### Results for films that contain aluminium: density of states near the Fermi level and work function

This table gives calculated values of the density of states near the Fermi level and work function for 7 films that contain aluminium. All calculations were carried out with PW91 in GPAW. The geometries come from an earlier relaxation with PBE.

<table>
<tr><th>crystal</th><th>crystal structure</th><th>film</th><th>DOS within 0.2 eV of the Fermi level (states/eV per atom)</th><th>work function (eV)</th></tr>
<tr><td>Al4Cu3Ir2(100)</td><td>–</td><td>9 Å, Ir at the surface</td><td>0.482</td><td>4.881</td></tr>
<tr><td>LiAl3(100)</td><td>I4/mmm</td><td>6.1 Å</td><td>0.347</td><td>4.108</td></tr>
<tr><td>Al10Cu3Ru2(101)</td><td>–</td><td>10 Å, Ru at the surface</td><td>0.382</td><td>4.619</td></tr>
<tr><td>TiAl2(100)</td><td>Cmmm</td><td>11.8 Å</td><td>0.645</td><td>4.226</td></tr>
<tr><td>Al2Cu(101)</td><td>–</td><td>10 Å, Cu at the surface</td><td>0.408</td><td>4.474</td></tr>
<tr><td>Al4AuPd(11-20)</td><td>R-3m</td><td>4.2 Å</td><td>0.628</td><td>4.521</td></tr>
<tr><td>GaAlSb2(010)</td><td>Cm</td><td>11.2 Å</td><td>0.301</td><td>4.340</td></tr>
</table>

The work function ranges from 4.108 eV for LiAl3(100) to 4.881 eV for Al4Cu3Ir2(100). The work function and the density of states near the Fermi level do not appear to be related in any clear way for these crystals. Of the crystals in the table, 3 contain copper. Their mean work function is 4.658 eV, whereas that of the rest is 4.299 eV.